Listed below are the densities of states near the Fermi level of 15 crystals of two elements. The numbers come from calculations with TPSS as the method and Quantum ESPRESSO as the code. All calculations start from structures that were relaxed earlier with r2SCAN. Mean atomic masses were worked out from the formulas and do not depend on the method of calculation.

\begin{tabular}{lrrr}
\hline
crystal & structure & DOS within 0.2 eV of the Fermi level (states/eV per atom) & mean atomic mass (u) \\
\hline
BP & WC type & 0.30 & 20.9 \\
TaW3 & Cu3Au type & 1.36 & 183.1 \\
TiH2 & rutile & 0.33 & 16.6 \\
LaB6 & Pm-3m & 0.13 & 29.1 \\
NbN & wurtzite & 0.27 & 53.5 \\
ZrN & NiAs type & 0.28 & 52.6 \\
TiB2 & P6/mmm & 0.13 & 23.2 \\
TiSi & Pnma & 0.30 & 38.0 \\
NbMo & R-3m & 0.90 & 94.4 \\
Mo2Si & P-62m & 0.61 & 73.3 \\
WP & rock salt & 1.02 & 107.4 \\
Ti2Si & P-62m & 0.56 & 41.3 \\
Mo2B & I4/mcm & 0.70 & 67.6 \\
TiAu & P4/nmm & 0.53 & 122.4 \\
TiH & P4\_2/mmc & 0.53 & 24.4 \\
\hline
\end{tabular}

In most pairs of crystals, the one with the higher density of states near the Fermi level also has the higher mean atomic mass. Compare TiH with NbN: although TiH has the higher density of states near the Fermi level, 0.53 states/eV per atom as opposed to 0.27 states/eV per atom, its mean atomic mass (24.4 u) is lower than that of NbN (53.5 u).